Results for crystals of space group P4/mmm that contain nitrogen: elastic constant C12, elastic constant C13, elastic constant C11 and density

Each of the 8 crystals of space group P4/mmm that contain nitrogen in the table was calculated with MACE-MPA-0 in MACE, and the rows give the resulting elastic constant C12, elastic constant C13, elastic constant C11 and density.

```
crystal  C12 (GPa)  C13 (GPa)  C11 (GPa)  density (g/cm³)
Sc2PN        113.5       45.6      230.0            3.633
Y2PN          73.2       50.8      200.2            4.861
TaNbN2       403.4      206.5      400.6           11.349
LuMgNO        49.4      111.2      352.6            8.047
La2PN         68.0       38.1      158.5            5.773
VCrCN        240.3      122.5      479.4            6.336
RuMoN2       306.2      201.8      167.4            9.315
ScNi4N5      107.6       92.2      117.4            4.187
```

As a rule, where the elastic constant C13 is higher, the density is higher too. The tendency does not hold for ScNi4N5 compared with La2PN. With 92.2 GPa its elastic constant C13 is higher than the 38.1 GPa of La2PN, while its density of 4.187 g/cm³ is lower than 5.773 g/cm³. In the density column, the top value is found for TaNbN2 and the bottom value for Sc2PN, 11.349 g/cm³ and 3.633 g/cm³ respectively.